This table covers 9 point defects in crystals that contain oxygen. For each of them it gives the defect formation energy and maximum shift of a host atom. The values come from SevenNet-l3i5+D3(BJ) calculations run in SevenNet 0.13.0.

| crystal | crystal structure | defect | defect formation energy (eV) | max. shift of a host atom (Å) |
|---|---|---|---|---|
| HfO2 | I4_1/amd | Hf interstitial, cell of 31 atoms | 15.134 | 0.302 |
| Ba2TaAlO6 | P4/mmm | Ba vacancy, cell of 39 atoms | 8.069 | 0.101 |
| ZnGa2O4 | spinel | Zn vacancy, cell of 27 atoms | 6.629 | 0.087 |
| Li2O | antifluorite | Li vacancy, cell of 47 atoms | 3.393 | 0.180 |
| Mg3ZnS3O | Amm2 | Zn vacancy, cell of 31 atoms | 2.886 | 0.225 |
| MgGaInO4 | R3m | Mg interstitial, cell of 29 atoms | 1.940 | 0.951 |
| InHO2 | Pmn2_1 | F interstitial, cell of 33 atoms | 0.823 | 0.478 |
| Ag5IO6 | R-3c | H interstitial, cell of 25 atoms | -0.192 | 0.448 |
| La2LuYO6 | P3m1 | Lu-on-La antisite (site 1 of 2), cell of 30 atoms | -0.591 | 0.342 |

- The maximum shift of a host atom ranges from 0.087 Å for the Zn vacancy in ZnGa2O4 to 0.951 Å for the Mg interstitial in MgGaInO4.
- Where the maximum shift of a host atom is larger, the defect formation energy is mostly lower.
- An exception appears with the Mg interstitial in MgGaInO4 and the Lu-on-La antisite in La2LuYO6. With 0.951 Å, the Mg interstitial in MgGaInO4 has the larger maximum shift of a host atom, while the Lu-on-La antisite in La2LuYO6 has 0.342 Å. The defect formation energy of the Mg interstitial in MgGaInO4, 1.940 eV, is higher than the -0.591 eV of the Lu-on-La antisite in La2LuYO6.
- A further counterexample is the Hf interstitial in HfO2 compared with the Zn vacancy in ZnGa2O4. The maximum shift of a host atom of the Hf interstitial in HfO2 is 0.302 Å. The maximum shift of a host atom of the Zn vacancy in ZnGa2O4 is 0.087 Å. Even so, the defect formation energy of the Hf interstitial in HfO2 is higher: 15.134 eV for the Hf interstitial in HfO2 against 6.629 eV for the Zn vacancy in ZnGa2O4.

All defects are taken as neutral. Atoms are exchanged with the pure elements.